# Minimum direct gap and electron affinity of films with (110) faces

Here we look at 8 films with (110) faces. For each one, the table gives the minimum direct gap and electron affinity, calculated with LDA using CP2K 2026.2. These calculations did not relax the structures themselves. The structures had already been relaxed with r2SCAN.

| crystal | crystal structure | film | minimum direct gap (eV) | electron affinity (eV) |
|---|---|---|---|---|
| ScAlN2(110) | P4/mmm | 15.0 Å | 1.0 | 2.91 |
| ZnSiP2(110) | I-42d | 7.6 Å | 1.0 | 4.77 |
| AlCuS2(110) | I-42d | 5.6 Å | 1.4 | 4.66 |
| MgO(110) | rock salt | 10.4 Å | 1.9 | 2.96 |
| Ga2InP3(110) | Cmc2_1 | 3.9 Å | 2.2 | 3.76 |
| ZnS(110) | zinc blende | 5.7 Å | 2.4 | 3.69 |
| ZrO2(110) | I4_1/amd | 4.2 Å | 2.7 | 2.98 |
| LaVO4(110) | I4_1/amd | 5.3 Å | 3.2 | 4.13 |

In this table, the minimum direct gap and the electron affinity do not seem to be related in any clear way. If we pick out the 3 crystals that contain oxygen, their mean minimum direct gap comes to 2.6 eV. The others have a mean minimum direct gap of 1.6 eV.